**Net spin moment per atom and density of states near the Fermi level of films with (110) faces**

Here we look at 9 films with (110) faces. The table shows their net spin moment per atom and density of states near the Fermi level. We calculated these values with r2SCAN, using VASP.

| crystal | crystal structure | film | net moment per atom (μB) | DOS within 0.2 eV of the Fermi level (states/eV per atom) |
|---|---|---|---|---|
| Ta5CoMo4(110) | P4/mmm | 6.8 Å | 0.147 | 0.9 |
| Ba2FeBiO6(110) | Fm-3m | 11.7 Å | 0.300 | 0.0 |
| VO2(110) | P4_2/mnm | 6.4 Å | 0.333 | 0.2 |
| TiAlAg2(110) | P4/mmm | 8.4 Å | 0.386 | 0.6 |
| TaAlCo2(110) | Heusler | 4.2 Å | 0.415 | 0.8 |
| Al5Fe3(110) | P4/mmm | 4.1 Å | 0.766 | 0.5 |
| GaFe(110) | CsCl type | 8.1 Å | 1.329 | 0.6 |
| MnRhSb(110) | half-Heusler | 6.4 Å | 1.470 | 0.6 |
| MnPt(110) | P4/mmm | 10.1 Å | 2.308 | 0.5 |

The density of states near the Fermi level does not rise or fall in any clear way with the net spin moment per atom. For these crystals, the two seem unrelated. The net spin moment per atom is largest for MnPt(110). Its value is 2.308 μB. The net spin moment per atom is smallest for Ta5CoMo4(110). Its value is 0.147 μB.